Maximum shift of a host atom, defect formation energy and outward shift of the neighbours, calculated for germanium vacancies

Below are 10 germanium vacancies with their maximum shift of a host atom, defect formation energy and outward shift of the neighbours. All values were calculated with SevenNet-l3i5+D3(BJ) using SevenNet.

```
crystal,crystal structure,defect,max. shift of a host atom (Å),defect formation energy (eV),mean outward shift of neighbours (Å)
GeAsSe,–,"Ge vacancy (site 1 of 2), sheet, cell of 23 atoms",1.076,1.40,-0.59
HfSiGe4N8,C2/m,"Ge vacancy (6-fold site), cell of 27 atoms",0.727,5.52,0.33
GeO2,P3_221,"Ge vacancy, cell of 26 atoms",0.488,11.52,-0.23
YNbGe2O8,I-4,"Ge vacancy (site 2 of 2), cell of 23 atoms",0.407,10.62,0.13
GeSnO4,P2/c,"Ge vacancy, cell of 23 atoms",0.276,11.77,0.13
Si2GeN4,P2_1/m,"Ge vacancy, cell of 27 atoms",0.252,8.96,0.11
Ge3N4,P31c,"Ge vacancy (site 2 of 2), cell of 27 atoms",0.232,9.00,0.06
Mg2GeSnN4,Pc,"Ge vacancy, cell of 31 atoms",0.176,9.84,0.08
Si2GeO6,C2,"Ge vacancy, cell of 35 atoms",0.175,12.28,-0.05
TiPtGe,I-4m2,"Ge vacancy, +0.8% biaxial strain in the (001) plane, cell of 23 atoms",0.067,2.77,0.02
```

Of all the entries, the Ge vacancy in GeAsSe has the largest maximum shift of a host atom, at 1.076 Å. The smallest maximum shift of a host atom, 0.067 Å, is found for the Ge vacancy in TiPtGe. The data show no evident relation between the maximum shift of a host atom and the defect formation energy.

Only neutral defects are considered, with atoms exchanged with the pure elements.